Below are calculated formation energy, effective electron mass and band gap for 9 crystals of four elements. Method: r2SCAN, program: GPAW.

```
crystal     structure  formation energy (eV/atom)  electron mass (mₑ)  band gap (eV)
TiTeH2O6          R-3                     -1.4909               1.289            2.4
ScAg3Cl4F2     I4/mmm                     -1.6036               0.598            3.0
ZrHfGe2O6        P4mm                     -2.4114               0.527            1.7
Hf2SiGeO8        C2/m                     -2.9022               0.430            2.2
AlAgTeS            C2                     -0.6376               0.209            1.6
Pb7Te3Se3S         Cm                     -0.5768               0.202            0.8
SnPb2Te2Se         Cm                     -0.4566               0.173            0.6
Zn5CdSe4S2         R3                     -0.8578               0.147            1.8
Y2AlIn3N6          Cm                     -0.7380               0.121            0.9
```

Of all the crystals here, Y2AlIn3N6 has the smallest effective electron mass, 0.121 mₑ, and TiTeH2O6 the largest, 1.289 mₑ. As a rule, though with exceptions, the band gap is larger where the effective electron mass is larger. AlAgTeS and Zn5CdSe4S2 go against this. AlAgTeS has the larger effective electron mass of the two (0.209 mₑ against 0.147 mₑ), yet its band gap is smaller: 1.6 eV against 1.8 eV. A further exception: SnPb2Te2Se has a larger effective electron mass than Y2AlIn3N6 (0.173 mₑ and 0.121 mₑ), and still its band gap of 0.6 eV is smaller than the 0.9 eV of Y2AlIn3N6. Averaged over the 3 crystals that contain oxygen, the effective electron mass is 0.749 mₑ. For the rest it is 0.242 mₑ.